# Calculated minimum direct gap and electron affinity of sheets that contain sulfur

Calculations with PBE0@PBE in GPAW 26.7.0 were carried out for 12 sheets that contain sulfur, and the resulting minimum direct gap and electron affinity are tabulated below. Prior to these calculations, each crystal structure was relaxed with PBE+D3(BJ).

```
crystal          form  minimum direct gap (eV)  electron affinity (eV)
WS2          2 layers                      3.0                     3.3
Sb2S3        2 layers                      2.5                     3.6
HfS3         2 layers                      2.7                     4.1
PtSnS4       2 layers                      2.9                     4.3
GaSBr        2 layers                      3.1                     4.4
Hf2Se3S      2 layers                      2.0                     4.5
ZrHf2S6  single layer                      2.9                     4.5
ZrHfS4   single layer                      2.8                     4.5
ZrS2     single layer                      3.5                     4.5
ZrHf3S8      2 layers                      2.7                     4.6
HfS2         4 layers                      3.6                     4.6
TaIrS4   single layer                      2.0                     4.7
```

For the crystals listed here, the electron affinity cannot be predicted from the minimum direct gap in any clear way. The largest electron affinity in the table is found for TaIrS4, at 4.7 eV, and the smallest electron affinity for WS2, at 3.3 eV.